Calculated band gap, volume per atom and density of crystals that contain magnesium

The table lists the band gap, volume per atom and density of 18 crystals that contain magnesium, calculated with PBEsol in GPAW. The column for the mean atomic mass is derived from the chemical formula of each crystal.

\begin{tabular}{lrrrr}
\hline
crystal & band gap (eV) & volume per atom (Å³) & mean atomic mass (u) & density (g/cm³) \\
\hline
MgZnAgGe (F-43m) & 0.00 & 17.319 & 68 & 6.48 \\
Mg3ZnGe2O8 (P-3m1) & 2.75 & 11.082 & 29 & 4.40 \\
MgCd3Se4 (P-43m) & 0.98 & 27.522 & 85 & 5.11 \\
Mg2ZrTiO6 (Pmm2) & 2.62 & 13.135 & 28 & 3.59 \\
Mg2Cd2TeS3 (P3m1) & 0.36 & 25.748 & 62 & 4.01 \\
Y2MgGeO6 (P4/mmm) & 2.68 & 10.741 & 37 & 5.73 \\
Mg2SiO4 (I-42d) & 4.60 & 11.038 & 20 & 3.02 \\
MgTiAl2O6 (R-3) & 3.21 & 9.989 & 22 & 3.69 \\
MgAlAu2 (P6\_3/mmc) & 0.00 & 17.782 & 111 & 10.39 \\
Y2MgCdNi (Cmmm) & 0.00 & 22.448 & 75 & 5.52 \\
MgZn2CdSeS3 (Cm) & 1.64 & 22.117 & 55 & 4.15 \\
SrMg3O4 (Pm-3m) & 2.03 & 11.910 & 28 & 3.91 \\
MgCoF4 (Cmmm) & 0.23 & 11.280 & 27 & 3.91 \\
NaMg2AlSe4 (I-42m) & 2.43 & 26.154 & 52 & 3.29 \\
MgHg5S6 (P3m1) & 0.00 & 25.116 & 102 & 6.72 \\
MgZn3SeS3 (Pm) & 1.95 & 20.784 & 49 & 3.95 \\
MgSc2GeO6 (P4/mmm) & 0.91 & 10.252 & 28 & 4.58 \\
MgAg3 (Cu3Au type) & 0.00 & 16.944 & 87 & 8.52 \\
\hline
\end{tabular}

- Crystals with a higher mean atomic mass tend to have a larger volume per atom as well.
- An exception to this tendency is MgAlAu2: its mean atomic mass is higher than that of NaMg2AlSe4 (111 u against 52 u), yet its volume per atom is smaller (17.782 Å³ against 26.154 Å³).
- Of all entries, MgCd3Se4 has the largest volume per atom, at 27.522 Å³, and MgTiAl2O6 the smallest, at 9.989 Å³.